This table holds the distance to the site's neighbours and maximum gap near the Fermi level of 10 point defects in crystals that contain germanium, calculated with r2SCAN+rVV10 in the unnamed code.

\begin{tabular}{lrrrr}
\hline
crystal & crystal structure & defect & mean distance to neighbours (Å) & max. gap near the Fermi level (eV) \\
\hline
Si2Ge3SnN8 & Pm & C-doped, cell of 28 atoms & 1.89 & 1.336 \\
In2SiGeO7 & Cm & Sb-doped, cell of 44 atoms & 1.91 & 2.772 \\
GeSn3O8 & C2/m & Sb-doped, cell of 48 atoms & 2.01 & 1.536 \\
BaSr2MgGe2O8 & P-3m1 & P-doped, cell of 28 atoms & 2.16 & 2.909 \\
ZnGeP2 & I-42d & Si-doped, cell of 32 atoms & 2.37 & 1.036 \\
Ge3SnSe3S & Pm & Ga-doped, cell of 32 atoms & 2.46 & 0.370 \\
Ge2SeS & Pm & 25\% As & 2.49 & 0.749 \\
Al6Ge5 & R-3c & P-doped, cell of 66 atoms & 2.57 & 0.560 \\
Ag2HgGeTe3S & Cm & Cl-doped, cell of 32 atoms & 2.63 & 0.307 \\
GeBi2Te4 & R3m & 25\% As & 2.99 & 0.439 \\
\hline
\end{tabular}

On the whole, the distance to the site's neighbours is smaller where the maximum gap near the Fermi level is larger. An exception is P-doped BaSr2MgGe2O8: its maximum gap near the Fermi level is larger than that of C-doped Si2Ge3SnN8 (2.909 eV against 1.336 eV), yet its distance to the site's neighbours is larger (2.16 Å against 1.89 Å). I split the table: the 3 crystals that contain oxygen average 2.406 eV in maximum gap near the Fermi level, the remaining ones 0.685 eV. I get the largest maximum gap near the Fermi level for P-doped BaSr2MgGe2O8, at 2.909 eV, and the smallest maximum gap near the Fermi level for Cl-doped Ag2HgGeTe3S, at 0.307 eV.